Using PBEsol in VASP, we calculated the c-axis Drude plasma energy and maximum atomic spin moment of 7 crystals that contain titanium, and the results are listed below.

```
crystal  structure  c-axis Drude plasma energy (eV)  max. spin moment of an atom (μB)
Ti2CoCu       P4mm                             3.47                             0.623
NaTiSe2       R-3m                             0.95                             0.415
Ti3Ni2       P-3m1                             3.37                             0.561
Ti2VFe3      P-3m1                             4.12                             0.340
TiV2Fe3      P-3m1                             4.59                             0.828
TiAl5          R32                             3.91                             0.196
MgTiPt2     P4/mmm                             5.92                             0.239
```

In this table, maximum atomic spin moment and c-axis Drude plasma energy show no clear relation to each other. Of all entries, MgTiPt2 has the highest c-axis Drude plasma energy at 5.92 eV, and NaTiSe2 has the lowest c-axis Drude plasma energy at 0.95 eV.